Lattice parameter a and refractive index of crystals of space group Pm-3m

Below you'll find the lattice parameter a and refractive index of 8 crystals of space group Pm-3m. Everything was calculated in the unnamed code at the PBE level.

```
crystal   a (Å)  long-wavelength refractive index
Na3LiF4   4.586                               1.4
ScAl3N4   4.216                               2.6
Ca3CdF8   5.505                               1.5
Ag4BrCl3  5.674                               2.3
Na3SI     5.324                               1.8
Ag4Br3Cl  5.789                               2.4
CaCd3F8   5.490                               1.6
NaLi3F4   4.285                               1.4
```

Averaged over the 4 crystals that contain fluorine, refractive index comes to 1.5. For all the others it's 2.3. As far as this table goes, lattice parameter a and refractive index look unrelated.